# Substitution energy and change in volume per atom for gallium-doped crystals

The table below lists 18 gallium-doped crystals with their substitution energy and change in volume per atom. All values were calculated with PBE in the unnamed code.

```
crystal     crystal structure                      defect  substitution energy (eV)  change in volume (%)
YScSi2O7                   C2  Ga-doped, cell of 33 atoms                      5.52                  2.29
MgGeO3                    R-3  Ga-doped, cell of 40 atoms                      4.17                  1.47
SiGeO4                   Cmmm  Ga-doped, cell of 48 atoms                      3.93                  1.79
SiC                    P6_3mc  Ga-doped, cell of 32 atoms                      2.49                  1.25
Mg3Zn2O5                 Immm  Ga-doped, cell of 50 atoms                      0.95                  1.10
SiGe2Sn3C6                 Cm  Ga-doped, cell of 36 atoms                      0.55                  0.14
PtSb2                    Pa-3  Ga-doped, cell of 48 atoms                      0.53                 −0.43
AlInP2                  P-4m2  Ga-doped, cell of 32 atoms                      0.45                  0.06
Al2Mo                    Cmmm  Ga-doped, cell of 54 atoms                      0.28                  0.08
SiGe6C                   P3m1  Ga-doped, cell of 32 atoms                      0.27                  0.42
NbAl10Mo                  R-3  Ga-doped, cell of 48 atoms                      0.27                  0.08
CeCu2Ge2               I4/mmm  Ga-doped, cell of 25 atoms                      0.12                 −0.04
Ge                        R-3  Ga-doped, cell of 32 atoms                      0.08                 −0.34
Zn2CdSb2P4              P-42m  Ga-doped, cell of 36 atoms                      0.05                 −0.28
Mg3Zn5O8                   Cm  Ga-doped, cell of 32 atoms                      0.02                  0.87
ZnSiAs2                   R3m  Ga-doped, cell of 28 atoms                     −0.13                  0.57
HfGe2Sn                   R3m  Ga-doped, cell of 28 atoms                     −0.28                 −1.62
Al3In2CuO8                 Cm  Ga-doped, cell of 28 atoms                     −0.70                 −2.70
```

- On the whole, a larger change in volume per atom goes with a higher substitution energy in this table. Expect some exceptions.
- An example that breaks the pattern: Ga-doped ZnSiAs2 (change in volume per atom 0.57 %, substitution energy −0.13 eV) and Ga-doped PtSb2 (change in volume per atom −0.43 %, substitution energy 0.53 eV). Although the change in volume per atom of Ga-doped ZnSiAs2 is larger, its substitution energy is lower.
- Another exception is Ga-doped Mg3Zn5O8: it has a larger change in volume per atom than Ga-doped AlInP2 (0.87 % versus 0.06 %), but its substitution energy is lower (0.02 eV versus 0.45 eV).
- The 6 crystals that contain silicon have a mean change in volume per atom of 1.08 %. For the others the mean is −0.15 %.

For the defect energies, atoms are exchanged with the pure elements, and the defects are neutral.